The table below lists the formation energy, elastic constant C11 and elastic constant C12 of 6 crystals of space group F-43m that contain antimony, calculated with MACE-MPA-0 in MACE 0.3.16.

| crystal | formation energy (eV/atom) | C11 (GPa) | C12 (GPa) |
|---|---|---|---|
| Cu2AuSb | 0.1660 | 74.3 | 110.2 |
| In2AuSb | 0.0538 | 55.4 | 56.9 |
| Li5SbO | -0.8834 | 55.3 | 14.6 |
| KSrNbSbO6 | -2.3319 | 225.5 | 34.6 |
| Mn2FeSb | 0.0763 | 151.6 | 105.8 |
| InAu4Sb | -0.0097 | 86.8 | 83.3 |

As a general tendency, a higher elastic constant C12 goes with a higher formation energy in this table. Compare KSrNbSbO6 with Li5SbO. The elastic constant C12 of KSrNbSbO6 is higher (34.6 GPa against 14.6 GPa), yet its formation energy (-2.3319 eV/atom) is lower than that of Li5SbO (-0.8834 eV/atom). Of the crystals in the table, 3 contain gold. Their mean formation energy is 0.0700 eV/atom, compared with -1.0463 eV/atom for the remainder.